### Tabulated mean nearest-neighbour distance and density of states near the Fermi level of crystals that contain nitrogen

For 8 crystals that contain nitrogen, the mean nearest-neighbour distance and density of states near the Fermi level were calculated with r2SCAN in VASP 6.6.1. The values are collected in the following table.

```
crystal       structure  mean nearest-neighbour distance (Å)  DOS within 0.2 eV of the Fermi level (states/eV per atom)
ZrV2N3            P-3m1                               2.1161                                                        0.7
Hf2Ti3C2N3          R3m                               2.1823                                                        0.3
Ta5NbN3              Cm                               2.1491                                                        0.3
RuN         zinc blende                               1.9660                                                        0.5
Ga4SbN3            P3m1                               2.0470                                                        0.1
AlB3As2N2          P3m1                               1.7662                                                        0.0
Ga4Sb3N           P-43m                               2.2928                                                        0.4
NiN         zinc blende                               1.8549                                                        0.9
```

The largest mean nearest-neighbour distance in the table belongs to Ga4Sb3N (2.2928 Å), the smallest to AlB3As2N2 (1.7662 Å). Here the density of states near the Fermi level varies without clear regard to the mean nearest-neighbour distance.